Listed below are the effective electron mass and minimum direct gap of 6 crystals that contain gallium, as calculated with WC using SIESTA. The geometries were not relaxed in these calculations but had been optimized earlier with LDA. Mean atomic masses were obtained from the chemical formulas rather than from the calculations.

```
crystal      structure  mean atomic mass (u)  electron mass (mₑ)  minimum direct gap (eV)
LuAlGa2S6           R3                  53.4                 0.4                      1.2
AlGa2InS6           R3                  47.4                 0.1                      1.3
Ga3InO6             R3                  42.0                 0.2                      2.5
Cs2Ga2Br3F3        R3m                  70.2                 0.6                      2.8
ScAlGa2S6           R3                  40.4                 0.4                      1.1
AlGaO3             R3c                  28.9                 0.3                      4.2
```

No clear relation between the minimum direct gap and the mean atomic mass is apparent in this table. A mean minimum direct gap of 1.2 eV is obtained for the 3 crystals that contain sulfur, compared with 3.2 eV for the rest. The minimum direct gap is largest for AlGaO3 (4.2 eV) and smallest for ScAlGa2S6 (1.1 eV).